**Summary of calculated minimum direct gaps in crystals of space group P-4m2**

Here we summarize PW91 calculations in GPAW of the minimum direct gaps for 7 crystals of space group P-4m2. The crystal structures were relaxed beforehand with PBE. Only the mean atomic mass is not a calculated result. It is obtained from the chemical formula.

```
crystal      minimum direct gap (eV)  mean atomic mass (u)
HfTiO4                          2.40                  48.4
ZrTi3O8                         2.22                  30.2
TiGeO4                          1.95                  30.7
HfSnO4                          1.77                  60.2
Ga2AsP                          0.79                  61.3
Hf2NiPtGe2                      0.61                 126.0
Al2Ga4Sb3P3                     0.27                  65.9
```

- As a rule, the minimum direct gap is smaller where the mean atomic mass is higher, with some exceptions.
- The trend does not hold for HfTiO4 and ZrTi3O8. With 48.4 u against 30.2 u, HfTiO4 has the higher mean atomic mass, and still its minimum direct gap, at 2.40 eV, is larger than that of ZrTi3O8, at 2.22 eV.
- The 4 crystals that contain oxygen have a mean minimum direct gap of 2.08 eV, and the others one of 0.56 eV.